Degree of spin polarisation near the Fermi level and density of crystals of the CsCl type

Below are degree of spin polarisation near the Fermi level and density for 9 crystals of the CsCl type. All values come from r2SCAN calculations run in the unnamed code.

```
crystal,degree of spin polarisation (%),density (g/cm³)
DyAl,92.0,6.7
CoCu,66.1,9.1
MnCo,84.0,8.2
CoSn,40.4,9.6
VCo,68.3,7.6
CoW,15.6,14.9
MnPt,31.8,13.8
ZrCo,57.4,7.5
MnAg,35.4,8.1
```

Most crystals with a higher degree of spin polarisation near the Fermi level have a lower density, with some exceptions. MnCo and ZrCo go against this. MnCo has the higher degree of spin polarisation near the Fermi level (84.0 % against 57.4 %), yet its density, 8.2 g/cm³, is higher than that of ZrCo, 7.5 g/cm³. A further case is CoCu against MnAg. Although CoCu has the higher degree of spin polarisation near the Fermi level (66.1 % versus 35.4 %), its density is higher, at 9.1 g/cm³ compared with 8.1 g/cm³ for MnAg. CoW has the highest density in the table (14.9 g/cm³), and DyAl has the lowest density (6.7 g/cm³).